### Mean nearest-neighbour distances of crystals of space group R3m that contain nitrogen from calculation

Calculations with PBEsol in Quantum ESPRESSO 7.5 provided the mean nearest-neighbour distances of the 8 crystals of space group R3m that contain nitrogen listed here. Mean atomic masses are obtained from the chemical formula, not from the calculations.

| crystal | mean nearest-neighbour distance (Å) | mean atomic mass (u) |
|---|---|---|
| GaAuNCl | 2.3430 | 79.0 |
| Sc2Ga2InN5 | 2.1871 | 41.4 |
| AlN | 1.8945 | 20.5 |
| Al2In3P4N | 2.3075 | 53.6 |
| Li2Zn2PN | 2.1682 | 31.6 |
| AlGa6As4N3 | 2.1581 | 56.2 |
| Zr3CN | 2.2601 | 59.9 |
| Zr3HfCN3 | 2.2660 | 63.3 |

Crystals with a higher mean atomic mass mostly have a larger mean nearest-neighbour distance as well. The tendency fails for AlGa6As4N3 and Sc2Ga2InN5. Although AlGa6As4N3 has the higher mean atomic mass, 56.2 u against 41.4 u, its mean nearest-neighbour distance of 2.1581 Å is smaller than the 2.1871 Å of Sc2Ga2InN5. Zr3CN is also an exception: its mean atomic mass is higher than that of Al2In3P4N (59.9 u against 53.6 u), yet its mean nearest-neighbour distance is smaller (2.2601 Å against 2.3075 Å). In this set, AlN has the smallest mean nearest-neighbour distance, 1.8945 Å, and GaAuNCl the largest, 2.3430 Å.